**Computed volume per atom and band gap of selected crystals that contain selenium**

Listed below are the volume per atom and band gap of 14 crystals that contain selenium. All values were obtained from r2SCAN+SOC calculations in the unnamed code.

<table>
<tr><th>crystal</th><th>structure</th><th>volume per atom (Å³)</th><th>band gap (eV)</th></tr>
<tr><td>PdSe2</td><td>Pa-3</td><td>20.218</td><td>0.0</td></tr>
<tr><td>InSe</td><td>rock salt</td><td>25.259</td><td>0.0</td></tr>
<tr><td>CdPb2Te2Se</td><td>P-3m1</td><td>30.629</td><td>0.2</td></tr>
<tr><td>Li2ZnSiSe2S2</td><td>C2</td><td>20.659</td><td>2.7</td></tr>
<tr><td>ZnCu2SiSe2S2</td><td>C2</td><td>19.428</td><td>1.2</td></tr>
<tr><td>HgSe</td><td>wurtzite</td><td>29.265</td><td>0.0</td></tr>
<tr><td>Sc3AgAs2Se2</td><td>P-4m2</td><td>27.880</td><td>1.3</td></tr>
<tr><td>InCuSe2</td><td>I-42d</td><td>24.563</td><td>0.0</td></tr>
<tr><td>CdHgSnSe3</td><td>P3m1</td><td>31.821</td><td>0.5</td></tr>
<tr><td>SnSe</td><td>rock salt</td><td>27.176</td><td>0.2</td></tr>
<tr><td>ZrSe</td><td>NiAs type</td><td>19.978</td><td>0.0</td></tr>
<tr><td>In2AgBiSe2</td><td>I-4m2</td><td>31.475</td><td>0.0</td></tr>
<tr><td>ZnSe</td><td>wurtzite</td><td>22.758</td><td>1.8</td></tr>
<tr><td>HgPb2Te2Se</td><td>P-3m1</td><td>30.659</td><td>0.0</td></tr>
</table>

No clear relation between the volume per atom and the band gap is apparent in this table.